Crystals that contain samarium: formation energy and volume per atom

For 10 crystals that contain samarium we compute the formation energy and volume per atom with PBE, using VASP 6.6.1, and collect the results in the table below. The calculations do not produce the mean atomic mass. We obtain it from the formula.

| crystal | formation energy (eV/atom) | volume per atom (Å³) | mean atomic mass (u) |
|---|---|---|---|
| Sm6Ni16P7 (Fm-3m) | −0.643 | 13.96 | 70.97 |
| SmGaNi (Pnma) | −0.592 | 18.78 | 92.93 |
| SmNiB2 (P4_1) | −0.323 | 14.24 | 57.67 |
| SmCo2Sn2 (P4/nmm) | −0.304 | 19.73 | 101.13 |
| SmGa2Ni9 (R-3m) | −0.213 | 13.06 | 68.17 |
| SmErTi2Fe22 (Cm) | −0.070 | 13.02 | 63.15 |
| SmMn4Co8 (I4/mmm) | 0.030 | 12.31 | 64.74 |
| Sm6Mg2AlFe3 (P6_3cm) | 0.060 | 23.58 | 95.44 |
| SmZnFe2 (Pnma) | 0.081 | 17.70 | 81.86 |
| SmTbFe (P2_1/c) | 0.143 | 24.19 | 121.71 |

As a rule, though not without exception, the crystals with the larger volume per atom also show the higher mean atomic mass. SmNiB2 and SmGa2Ni9 depart from the trend. With a volume per atom of 14.24 Å³, SmNiB2 exceeds SmGa2Ni9 (13.06 Å³), yet the mean atomic mass of SmNiB2, 57.67 u, is lower than that of SmGa2Ni9, 68.17 u. For the volume per atom, SmTbFe marks the upper end of the table at 24.19 Å³, and SmMn4Co8 marks the lower end at 12.31 Å³.